## Calculated formation energy, lattice parameter a, band gap and density across crystals of space group Imma

The table below lists formation energy, lattice parameter a, band gap and density for 7 crystals of space group Imma, all calculated with LDA in GPAW 26.7.0.

```
crystal   formation energy (eV/atom)  a (Å)  band gap (eV)  density (g/cm³)
AgPtPb                          0.02  5.521           0.00           14.816
AlPtPb                         −0.36  5.591           0.00           12.655
MgZnCu                         −0.22  4.911           0.00            6.030
ScZnAlO4                       −3.08  5.777           3.60            4.662
ScAlMgO4                       −3.44  5.804           4.26            3.663
K2Li2TeS                       −1.21  6.300           2.69            2.907
K2Li2SeS                       −1.32  6.064           2.93            2.651
```

There is a clear tendency in the table for a larger lattice parameter a to come with a lower density. The tendency does not hold for AgPtPb and MgZnCu. The lattice parameter a is 5.521 Å for AgPtPb and 4.911 Å for MgZnCu, while the density is 14.816 g/cm³ and 6.030 g/cm³ respectively, so the density of AgPtPb is higher. The lattice parameter a runs from 4.911 Å for MgZnCu up to 6.300 Å for K2Li2TeS.